**Computed density of states near the Fermi level, mean nearest-neighbour distance and Fermi velocity for crystals that contain tantalum**

The table below holds the density of states near the Fermi level, mean nearest-neighbour distance and Fermi velocity of 13 crystals that contain tantalum, obtained from PBE calculations performed in VASP 6.6.1.

```
crystal	DOS within 0.2 eV of the Fermi level (states/eV per atom)	mean nearest-neighbour distance (Å)	mean Fermi velocity (×10⁵ m/s)
Ta2AgAu (Pmmm)	0.8	2.882	4.8
Ta3Nb (Cmmm)	1.4	2.870	4.5
Ta3Ni (Cu3Au type)	1.2	2.863	3.5
Ta3W (Cmmm)	1.1	2.796	4.8
TaRu2Sn (Heusler)	1.2	2.767	2.0
TaRe (Cmmm)	0.5	2.743	6.5
TaCoMo (P3m1)	1.1	2.673	3.2
TaC (NiAs type)	0.4	2.282	4.7
TaWSiC (R3m)	0.7	2.281	4.1
TaNbC2 (Pmm2)	0.8	2.272	3.4
TaMoN2 (Imm2)	0.4	2.190	4.9
TaWC (R3m)	0.5	2.146	5.0
ZrTaC2 (P-4m2)	0.4	2.121	5.6
```

Crystals with a higher density of states near the Fermi level tend to have a lower Fermi velocity. Compared with TaCoMo, Ta3Nb has a higher density of states near the Fermi level, 1.4 states/eV per atom against 1.1 states/eV per atom, and nevertheless a higher Fermi velocity, 4.5 ×10⁵ m/s against 3.2 ×10⁵ m/s. Among these crystals, the Fermi velocity of TaRe is highest, at 6.5 ×10⁵ m/s. That of TaRu2Sn is lowest, at 2.0 ×10⁵ m/s.